Films with (010) faces that contain tin: calculated density of states near the Fermi level, mean nearest-neighbour distance, surface energy and work function

Calculations were carried out with VASP at the PBE level for 11 films with (010) faces that contain tin. The density of states near the Fermi level, mean nearest-neighbour distance, surface energy and work function obtained are listed below.

```
crystal         crystal structure    film  DOS within 0.2 eV of the Fermi level (states/eV per atom)  mean nearest-neighbour distance (Å)  surface energy (J/m²)  work function (eV)
ZrSn2(010)                   Fddd  12.1 Å                                                        0.6                                2.978                    1.1               4.343
CuAuSn2(010)                 Imm2  10.7 Å                                                        0.5                                2.681                    0.9               4.425
Ga3Sn(010)                     Cm   5.2 Å                                                        0.6                                2.607                    0.4               4.343
Si2GeSnC2(010)                 Cm   5.2 Å                                                        0.4                                1.994                    1.3               4.926
PdSn(010)                    Pnma   8.0 Å                                                        0.5                                2.687                    1.0               4.335
NiPtSn2(010)                 Pnnm   3.5 Å                                                        0.7                                2.595                    0.9               4.419
CoNiCuSn(010)              P2_1/m   4.3 Å                                                        1.0                                2.483                    1.1               4.454
Li2Au3Sn(010)                C2/m   4.2 Å                                                        0.3                                2.649                    0.6               3.673
Si5SnC2(010)                   Cm   5.4 Å                                                        0.4                                2.019                    1.2               4.935
Cu2AgSn(010)               P2_1/m   4.5 Å                                                        0.6                                2.669                    0.7               4.411
Ca2ZnSn(010)                 Amm2   6.5 Å                                                        0.5                                2.951                    0.7               2.953
```

- Of all entries, Si5SnC2(010) has the largest work function and Ca2ZnSn(010) the smallest, with 4.935 eV and 2.953 eV respectively.
- Crystals with a larger work function tend to have a smaller mean nearest-neighbour distance.
- Not every pair fits. For CuAuSn2(010) the work function is 4.425 eV and the mean nearest-neighbour distance is 2.681 Å. For Ga3Sn(010) they are 4.343 eV and 2.607 Å. The mean nearest-neighbour distance of CuAuSn2(010) is larger, although its work function is larger.